# Comparing gap between filled and empty levels and maximum shift of a host atom across point defects in crystals that contain silicon

We calculated the gap between filled and empty levels and maximum shift of a host atom of 16 point defects in crystals that contain silicon with PBEsol. The calculations were run in the unnamed code. The results are in the table.

```
crystal     crystal structure                                                                       defect  gap between filled and empty levels (eV)  max. shift of a host atom (Å)
BaSi2                  P4_332                                            Ba interstitial, cell of 25 atoms                                       0.0                           3.12
Si2Te                       –                                   Si-on-Te antisite, sheet, cell of 24 atoms                                       0.0                           0.71
SiO2                 P4_12_12                                             O interstitial, cell of 25 atoms                                       4.6                           0.64
ZrSiC2                    R3m                                             O interstitial, cell of 65 atoms                                       0.9                           0.55
Si2Ge3Sn                   Cm                                             H interstitial, cell of 37 atoms                                       0.0                           0.55
YTaSi2O8                I-4m2                                   Si vacancy (site 1 of 2), cell of 35 atoms                                       2.0                           0.52
Si6Ge3Sn2C                 P1                                   Ge vacancy (next to 1 C), cell of 35 atoms                                       0.0                           0.52
Si3CO8                     C2                                    O vacancy (site 1 of 4), cell of 23 atoms                                       5.6                           0.50
ZnSiO3                   C2/m                                             O interstitial, cell of 31 atoms                                       0.4                           0.47
ZrSi3Ge2N8                 Pm                                    N vacancy (site 7 of 8), cell of 41 atoms                                       0.0                           0.45
Si2GeN4                    Pm                                            Ge interstitial, cell of 43 atoms                                       1.0                           0.33
Co2SiGe                  P2_1                                             N interstitial, cell of 33 atoms                                       0.0                           0.31
Si4SnC5                   R3m                             C-on-Si antisite (site 2 of 4), cell of 30 atoms                                       0.4                           0.23
Si2Ge                   P-3m1  Ge interstitial, −1.2% biaxial strain in the (0001) plane, cell of 55 atoms                                       0.0                           0.15
Si2C3                     R3m                                   Si vacancy (site 1 of 4), cell of 39 atoms                                       0.0                           0.12
SiGeSn2O8                Cmm2                                          Si-on-Ge antisite, cell of 48 atoms                                       1.5                           0.09
```

In the table, the maximum shift of a host atom ranges from 0.09 Å for the Si-on-Ge antisite in SiGeSn2O8 to 3.12 Å for the Ba interstitial in BaSi2. So the Ba interstitial in BaSi2 has the largest maximum shift of a host atom and the Si-on-Ge antisite in SiGeSn2O8 the smallest maximum shift of a host atom. There is no clear trend between gap between filled and empty levels and maximum shift of a host atom in this set of crystals.